### Computed volume per atom, net spin moment per atom and formation energy across crystals that contain gadolinium

The following table gathers 8 crystals that contain gadolinium, together with their volume per atom, net spin moment per atom and formation energy as calculated at the PBE+U level in VASP 6.6.1.

| crystal | volume per atom (Å³) | net moment per atom (μB) | formation energy (eV/atom) |
|---|---|---|---|
| GdAl2Cu (R-3m) | 18.52 | 1.895 | −0.442 |
| Gd6Al8Ga8Pd7 (Fm-3m) | 18.49 | 1.574 | −0.679 |
| Gd2Cr15Fe2 (R-3m) | 13.65 | 0.997 | 0.285 |
| GdMg2Cu9 (P6_3/mmc) | 14.93 | 0.614 | −0.165 |
| GdCo6Ni3As5 (P6_3/mmc) | 14.24 | 0.614 | −0.301 |
| Gd3Fe11Si4 (P6/mmm) | 14.49 | 0.134 | −0.347 |
| BaGd2O4 (Pnma) | 16.51 | 0.000 | −3.608 |
| Gd2Ga12Ni (P4/nbm) | 18.75 | 0.000 | −0.366 |

Of all the crystals here, Gd2Ga12Ni has the largest volume per atom (18.75 Å³), while Gd2Cr15Fe2 has the smallest (13.65 Å³). If you plot the formation energy against the volume per atom, most points follow a falling trend, so a larger volume per atom usually means a lower formation energy. Not every pair follows the trend. Compare Gd2Ga12Ni and BaGd2O4: the volume per atom is 18.75 Å³ for Gd2Ga12Ni and 16.51 Å³ for BaGd2O4, while the formation energy is −0.366 eV/atom and −3.608 eV/atom, so here the formation energy is higher for the crystal whose volume per atom is larger.